# Density and lattice parameter a computed for crystals of the CsCl type

UPET 0.3.1 was used to calculate the density and lattice parameter a of 14 crystals of the CsCl type with PET-MAD-S 1.6, and the results were entered in the table.

| crystal | density (g/cm³) | a (Å) |
|---|---|---|
| BeAu | 13.120 | 2.9651 |
| CuPt | 15.886 | 3.0013 |
| GaPd | 10.109 | 3.0700 |
| TiRu | 8.518 | 3.0735 |
| ZrCu | 7.452 | 3.2551 |
| ZrRu | 9.128 | 3.2704 |
| ScPt | 11.292 | 3.2804 |
| TlF | 9.819 | 3.3554 |
| SnSe | 6.685 | 3.6620 |
| LaAu | 10.532 | 3.7552 |
| CaCd | 4.574 | 3.8112 |
| CsH | 3.992 | 3.8190 |
| InTe | 7.072 | 3.8467 |
| NaI | 3.862 | 4.0092 |

The crystals with the higher density generally had the smaller lattice parameter a. Not every crystal followed this tendency. LaAu, with a density of 10.532 g/cm³, had a higher density than ZrCu (7.452 g/cm³), yet its lattice parameter a of 3.7552 Å was larger than the 3.2551 Å of ZrCu. The tendency did not hold for ScPt and TiRu either. Of the two, ScPt had the higher density (11.292 g/cm³, against 8.518 g/cm³ for TiRu), and yet the lattice parameter a of ScPt, 3.2804 Å, was larger than the 3.0735 Å of TiRu.